## The maximum gap near the Fermi level and defect formation energy of point defects in crystals that contain indium

Here are 13 point defects in crystals that contain indium, each with its maximum gap near the Fermi level and defect formation energy. None of these numbers is measured. They come from PBEsol calculations that I ran in GPAW.

| crystal | crystal structure | defect | max. gap near the Fermi level (eV) | defect formation energy (eV) |
|---|---|---|---|---|
| Al5In2As7 | I-4m2 | Al-on-As antisite (site 4 of 4), cell of 28 atoms | 0.31 | 3.52 |
| ScInSi2O7 | C2 | In interstitial, cell of 34 atoms | 1.48 | 4.34 |
| ScInN2 | Pmc2_1 | Sc vacancy, cell of 31 atoms | 1.15 | 10.30 |
| AlInCu2Se4 | I-4 | In vacancy, cell of 31 atoms | 0.41 | 2.37 |
| In2CdO4 | spinel | Na interstitial, cell of 29 atoms | 0.81 | 0.32 |
| AlIn2N3 | Cmc2_1 | In interstitial, cell of 25 atoms | 0.43 | 7.77 |
| AlInAs2 | P-4m2 | In vacancy, −2.4% biaxial strain in the (001) plane, cell of 31 atoms | 0.34 | 2.87 |
| In2MoO6 | P-31m | O vacancy, cell of 26 atoms | 1.26 | 2.90 |
| ScAl2In3N6 | P3m1 | N vacancy (site 2 of 6), cell of 35 atoms | 0.84 | 2.08 |
| AlInO3 | R3c | O vacancy, cell of 39 atoms | 1.63 | 4.81 |
| Al3InP4 | P-43m | In-on-Al antisite, cell of 32 atoms | 1.54 | 0.76 |
| ScAl3In2N6 | P31m | Al vacancy, cell of 35 atoms | 1.30 | 8.98 |
| In2SiGeO7 | Cm | Si-on-In antisite, cell of 33 atoms | 2.10 | -0.77 |

Knowing the maximum gap near the Fermi level of a crystal in this table does not help much in guessing its defect formation energy. The highest defect formation energy in the table belongs to the Sc vacancy in ScInN2, at 10.30 eV, and the lowest to the Si-on-In antisite in In2SiGeO7, at -0.77 eV. On average, the defect formation energy is 7.28 eV for the 4 crystals that contain nitrogen and 2.35 eV for the rest.

All defects here are neutral, and I give their energies for atoms exchanged with the pure elements.